### Values of formation energy and density of states near the Fermi level calculated for crystals of space group Cm that contain nitrogen

For 8 crystals of space group Cm that contain nitrogen, the formation energy and density of states near the Fermi level given below were calculated with PBEsol in VASP 6.6.1.

```
crystal      formation energy (eV/atom)  DOS within 0.2 eV of the Fermi level (states/eV per atom)
Hf2TaN3                         -1.4884                                                       0.52
VW3CN3                          -0.3750                                                       0.42
Hf2NbW2N5                       -1.0907                                                       0.30
Al4SbN3                         -0.7150                                                       0.25
Ga3Sb2AsN2                      -0.0494                                                       0.21
Al3Ga2As2N3                     -0.5760                                                       0.18
AlGa3InAs4N                     -0.2663                                                       0.05
AlGa2As2N                       -0.3532                                                       0.04
```

Ga3Sb2AsN2 has the highest formation energy in the table, at -0.0494 eV/atom, and Hf2TaN3 the lowest, at -1.4884 eV/atom. Crystals with a higher formation energy tend to have a lower density of states near the Fermi level. Compared with Al4SbN3, VW3CN3 has a higher formation energy (-0.3750 eV/atom against -0.7150 eV/atom) but a higher density of states near the Fermi level (0.42 states/eV per atom against 0.25 states/eV per atom), contrary to the trend. Averaged over the 4 crystals that contain gallium, the formation energy is -0.3112 eV/atom, against -0.9173 eV/atom for the rest.